Reading a table of point defects in crystals that contain silicon: change in volume per atom, maximum gap near the Fermi level and distance to the site's neighbours

Consider the following 7 point defects in crystals that contain silicon. Their change in volume per atom, maximum gap near the Fermi level and distance to the site's neighbours were calculated using GPAW 26.7.0 at the PBEsol level, and the results are given in the table.

| crystal | crystal structure | defect | change in volume (%) | max. gap near the Fermi level (eV) | mean distance to neighbours (Å) |
|---|---|---|---|---|---|
| Si5Ge | Pmma | P-doped, cell of 48 atoms | -0.5 | 0.35 | 2.369 |
| Si | diamond | 6.25% Al | 1.7 | 0.23 | 2.412 |
| Si3Ge | Pmma | 12.5% P | -1.2 | 0.35 | 2.345 |
| Si4Ge | R-3m | 4.17% Ga | 0.5 | 0.26 | 2.416 |
| SiGeS4 | I-4 | As-doped, cell of 30 atoms | 0.0 | 0.85 | 2.396 |
| SiGe | Imm2 | As-doped, +1.2% biaxial strain in the (110) plane, cell of 32 atoms | -0.3 | 0.28 | 2.447 |
| SiC | wurtzite | 5.56% Sb, −0.75% biaxial strain in the (0001) plane | 1.3 | 1.79 | 2.055 |

At one end of the range of distances to the site's neighbours stands As-doped SiGe, with 2.447 Å. At the other end is SiC with 5.56% Sb, with 2.055 Å. The maximum gap near the Fermi level and the distance to the site's neighbours broadly move in opposite directions: the crystals with a larger maximum gap near the Fermi level are, for the most part, those with a smaller distance to the site's neighbours. Compare As-doped SiGe with Si with 6.25% Al: As-doped SiGe has the larger maximum gap near the Fermi level, 0.28 eV as against 0.23 eV, and yet its distance to the site's neighbours (2.447 Å) is larger than that of Si with 6.25% Al (2.412 Å).